Crystals of space group C2/m that contain tin: maximum zone-centre phonon frequency without LO shift, volume per atom and Young's modulus

Listed here are 11 crystals of space group C2/m that contain tin with their maximum zone-centre phonon frequency without LO shift, volume per atom and Young's modulus, all calculated at the PET-MAD-S 1.6 level using UPET 0.3.1.

```
crystal      max. phonon at Γ, no LO shift (cm⁻¹)  volume per atom (Å³)  Young's modulus (GPa)
SnPb3Te4                                   106.21                  34.5                  52.22
Sn6Te2Se3S                                 153.28                  28.7                  56.96
Sn5PbTe6                                   111.04                  33.0                  52.09
Ge3SnTe4                                   151.62                  28.1                  72.60
HfW2SnSe8                                  250.65                  24.6                  55.20
WSn2O5                                     927.08                  16.7                  44.92
CuAu3Sn4                                   203.34                  21.9                  65.59
Sn2Pb2Te3Se                                113.80                  32.5                  54.39
Au3PdSn2                                   172.10                  20.4                  47.46
Ti5SnN6                                    672.92                  10.1                 407.85
Sn6Te2SeS3                                 171.57                  27.8                  52.47
```

Crystals with a larger volume per atom tend to have a lower maximum zone-centre phonon frequency without LO shift. The tendency does not hold for HfW2SnSe8 against Au3PdSn2: the volume per atom is larger for HfW2SnSe8 (24.6 Å³ against 20.4 Å³), whereas its maximum zone-centre phonon frequency without LO shift is higher (250.65 cm⁻¹ against 172.10 cm⁻¹).

Averaged over the 6 crystals that contain tellurium, the maximum zone-centre phonon frequency without LO shift is 134.59 cm⁻¹. For the others it is 445.22 cm⁻¹. The maximum zone-centre phonon frequency without LO shift ranges from 106.21 cm⁻¹ for SnPb3Te4 to 927.08 cm⁻¹ for WSn2O5.